### Data set of volume per atom and density for crystals of space group R-3m

For 10 crystals of space group R-3m, the table reports the volume per atom and density. These are calculated values: SevenNet was used with SevenNet-l3i5 throughout. The mean atomic mass depends only on the formula and is listed for reference, not as a calculated result.

| crystal | volume per atom (Å³) | mean atomic mass (u) | density (g/cm³) |
|---|---|---|---|
| ZrSi3N4 | 9.1 | 28.94 | 5.29 |
| NiO | 9.4 | 37.35 | 6.59 |
| Ti2NO | 10.0 | 31.43 | 5.20 |
| TiCu | 14.9 | 55.71 | 6.19 |
| NbRu | 16.3 | 96.99 | 9.89 |
| HgPt6Sn | 17.0 | 186.22 | 18.19 |
| Ni3SnPbS2 | 17.5 | 80.87 | 7.66 |
| Ba3Nb2O8 | 18.2 | 55.83 | 5.09 |
| LaCuO2 | 18.3 | 58.61 | 5.31 |
| LaCuSe2 | 33.9 | 90.10 | 4.41 |

Of all crystals in the table, LaCuSe2 has the largest volume per atom (33.9 Å³) and ZrSi3N4 the smallest (9.1 Å³). There is a tendency, with some exceptions, for the mean atomic mass to be higher in crystals where the volume per atom is larger. Not every pair follows the trend. Ba3Nb2O8, whose volume per atom is larger than that of NbRu (18.2 Å³ versus 16.3 Å³), has a mean atomic mass of 55.83 u, which is lower than the 96.99 u found for NbRu. If the table is split into the 3 crystals that contain copper and the rest, the mean volume per atom is 22.4 Å³ for the first group and 13.9 Å³ for the second.